Crystals with the rutile structure: minimum direct gaps

The minimum direct gaps listed here for 11 crystals with the rutile structure are calculated values. We obtained them with HSE06@PBE in GPAW. The atomic positions and cell shapes were taken from a prior relaxation with PBEsol. Unlike the other columns, the mean atomic mass does not come from the calculations but from the formula of each crystal.

| crystal | mean atomic mass (u) | minimum direct gap (eV) |
|---|---|---|
| MgH2 | 9 | 5.8 |
| BeF2 | 16 | 11.5 |
| MgF2 | 21 | 9.3 |
| CaF2 | 26 | 9.1 |
| MgCl2 | 32 | 6.2 |
| ZnF2 | 34 | 6.1 |
| ZrO2 | 41 | 5.7 |
| MgBr2 | 61 | 4.5 |
| CaBr2 | 67 | 5.8 |
| HfO2 | 70 | 5.8 |
| PbI2 | 154 | 2.8 |

Across the table, a higher mean atomic mass tends to go with a smaller minimum direct gap. CaF2 and MgH2 are an example where the tendency fails: the mean atomic mass of CaF2 is higher (26 u against 9 u), and still its minimum direct gap, 9.1 eV, is larger than the 5.8 eV found for MgH2. The minimum direct gap ranges from 2.8 eV for PbI2 to 11.5 eV for BeF2.